This table covers 10 crystals of space group F-43m that contain oxygen. Their lattice parameter a, density and maximum zone-centre phonon frequency without LO shift were calculated with SevenNet-l3i5 using SevenNet 0.13.0. The column of mean atomic masses is taken from the formulas and not from the calculations.

```
crystal     a (Å)  density (g/cm³)  max. phonon at Γ, no LO shift (cm⁻¹)  mean atomic mass (u)
BaNaZrTaO6   8.26              6.2                                 844.5                  52.8
CsClO4       8.08              2.9                                1002.1                  38.7
CaSeO4       7.44              3.0                                 864.7                  30.5
HfSiO4       8.25              3.2                                1052.5                  45.1
ZrSiO4       8.33              2.1                                1032.8                  30.6
CaNdTaZnO6   8.00              6.8                                 845.3                  52.7
NdTaZnPbO6   8.08              8.7                                 813.4                  69.4
BaLaAgTeO6   8.43              6.7                                 661.7                  60.8
BaCaGaRuO6   7.96              5.9                                 728.4                  44.4
TiSiO4       7.96              1.8                                1031.4                  23.3
```

Crystals with a higher maximum zone-centre phonon frequency without LO shift tend to have a lower density. Compared with BaCaGaRuO6, CaNdTaZnO6 has a higher maximum zone-centre phonon frequency without LO shift, 845.3 cm⁻¹ against 728.4 cm⁻¹. Even so, its density of 6.8 g/cm³ is higher than that of BaCaGaRuO6, 5.9 g/cm³. Down one group of the periodic table, with only one element changed, the maximum zone-centre phonon frequency without LO shift rises at each step: TiSiO4 1031.4 cm⁻¹, ZrSiO4 1032.8 cm⁻¹, HfSiO4 1052.5 cm⁻¹.

Calculations of this kind do not show whether all of these crystals can be made, and some exist only on paper.